## Crystals of three elements: calculated volume per atom and density of states near the Fermi level

We calculated the volume per atom and density of states near the Fermi level of 18 crystals of three elements with PW91 in SIESTA 5.4.2. The results are collected in the table below. The column with the mean atomic mass was not calculated. It is obtained from the formula of each crystal.

| crystal | structure | volume per atom (Å³) | mean atomic mass (u) | DOS within 0.2 eV of the Fermi level (states/eV per atom) |
|---|---|---|---|---|
| Ca3GeAs | Pm-3m | 33.02 | 53.56 | 0.929 |
| Zr4ZnPt | C2/m | 20.20 | 104.23 | 0.707 |
| Cu2AgIr | C2/m | 14.30 | 106.80 | 0.695 |
| NbMoN2 | R-3m | 10.59 | 54.22 | 0.693 |
| MgSiN2 | P-6m2 | 13.54 | 20.10 | 0.638 |
| HgPtAs2 | R3m | 25.56 | 136.38 | 0.544 |
| Co2RuSi6 | Immm | 13.81 | 43.05 | 0.488 |
| Al2NiRh | P4/mmm | 12.89 | 53.89 | 0.439 |
| HfNb2N3 | I4/mmm | 11.29 | 67.72 | 0.405 |
| BaMoO3 | cubic perovskite | 13.48 | 56.26 | 0.400 |
| BaGe2P2 | I4/mmm | 24.43 | 68.91 | 0.387 |
| BaPd2As2 | P4/mmm | 22.60 | 100.00 | 0.387 |
| LaPd2As2 | P4/mmm | 20.44 | 100.32 | 0.367 |
| LuCdGe | P6_3mc | 21.56 | 120.00 | 0.355 |
| TaNb2C3 | Immm | 11.30 | 67.13 | 0.339 |
| TlAuO2 | R-3m | 15.03 | 108.34 | 0.328 |
| Zr2HfN3 | I4/mmm | 12.07 | 67.16 | 0.314 |
| Zr2CN | R-3m | 12.67 | 52.12 | 0.259 |

There is no clear trend linking the volume per atom to the density of states near the Fermi level in this set of crystals. Compare Zr4ZnPt and LaPd2As2. Their volumes per atom are close, 20.20 Å³ against 20.44 Å³. Their densities of states near the Fermi level are not: 0.707 states/eV per atom against 0.367 states/eV per atom.